# Crystals that contain silver compared by volume per atom, formation energy and density

The volume per atom, formation energy and density of 17 crystals that contain silver were calculated with PBEsol, using Quantum ESPRESSO, and are collected in the table.

```
crystal,volume per atom (Å³),formation energy (eV/atom),density (g/cm³)
AlGaAg6F12 (R-3m),13.8,-1.6819,5.8
Li2NbAgO4 (P-6m2),12.8,-1.6185,4.5
NaAg3F4 (Pm-3m),14.4,-1.2946,6.1
Ca3Ag3AsP2 (P-62c),19.6,-0.8110,5.5
Ag2CO3 (P2_1/m),12.3,-0.7704,6.2
RbAgS (P4/nmm),24.5,-0.6140,5.1
KAgO (P6_3/mmc),18.5,-0.4948,4.9
ZnAg2SnS4 (I-42m),22.2,-0.3856,4.9
MgSc2AlAg4 (P4/nmm),17.8,-0.3391,6.7
Ti2AlCo4Ag (Cmmm),12.3,-0.3005,7.8
AgBiTe2 (R-3m),28.1,-0.1368,8.4
CdAg2SiTe4 (I-42m),30.7,-0.0977,5.9
Ag3AuSn4 (P2/m),22.3,-0.0670,9.3
Cu7Ag2Pt3 (P-4m2),13.2,-0.0531,13.1
Cu7Ag2Pd3 (P-4m2),13.1,-0.0479,10.4
Ag6AsP (P4/mmm),16.6,0.1166,9.4
CoCuAgSn (F-43m),14.7,0.1972,9.9
```

Of all the entries, Cu7Ag2Pt3 has the highest density, at 13.1 g/cm³. The lowest is that of Li2NbAgO4, at 4.5 g/cm³. Where the density is higher, the formation energy is mostly higher too. Compare NaAg3F4 with ZnAg2SnS4: the density is 6.1 g/cm³ and 4.9 g/cm³ respectively, so NaAg3F4 has the higher density, yet its formation energy is lower (−1.2946 eV/atom against −0.3856 eV/atom). The density hardly differs between AlGaAg6F12 and CdAg2SiTe4 (5.8 g/cm³, 5.9 g/cm³), while the formation energy does: −1.6819 eV/atom against −0.0977 eV/atom. Averaged over the 3 crystals that contain copper, the density is 11.1 g/cm³, against 6.5 g/cm³ for the rest.

Whether each of these crystals can be made is not something such calculations reveal, and some are known only on paper.